# Computed mean nearest-neighbour distance and density of crystals of space group Cc

We look at 15 crystals of space group Cc in this table. The mean nearest-neighbour distance and density were calculated with SevenNet-0, using SevenNet. Mean atomic mass comes straight from the chemical formula, not from the calculations.

```
crystal   mean nearest-neighbour distance (Å)  density (g/cm³)  mean atomic mass (u)
SiO2                                   1.6211             2.10                 20.03
Si3Ge3N8                               1.7623             4.21                 29.59
ReMoO5                                 1.8893             7.07                 51.74
GaAl3N4                                1.9068             3.94                 25.84
GaIn2N3                                2.0382             6.52                 56.90
WMoN2                                  2.1437            12.32                 76.95
Cu2GeS3                                2.2670             4.36                 49.32
Ga2S3                                  2.2674             3.47                 47.13
Cu2SnS3                                2.3303             4.63                 57.00
GaCdCuS3                               2.3381             4.44                 56.98
GaCuSeS                                2.3408             4.88                 61.08
AgHgAsS3                               2.3662             5.53                 79.93
AlGa2P3                                2.3785             3.44                 43.23
Cu2GeSe3                               2.4108             5.43                 72.77
Cd2SeS                                 2.6036             4.97                 83.96
```

Of all crystals here, Cd2SeS has the largest mean nearest-neighbour distance: 2.6036 Å. SiO2 has the smallest mean nearest-neighbour distance: 1.6211 Å. Compare the mean atomic mass with the mean nearest-neighbour distance. On the whole, a higher mean atomic mass comes with a larger mean nearest-neighbour distance. The tendency does not always hold. For WMoN2 the mean atomic mass is 76.95 u, for AlGa2P3 it is 43.23 u. The mean nearest-neighbour distance of WMoN2 is 2.1437 Å, which is smaller than the 2.3785 Å of AlGa2P3.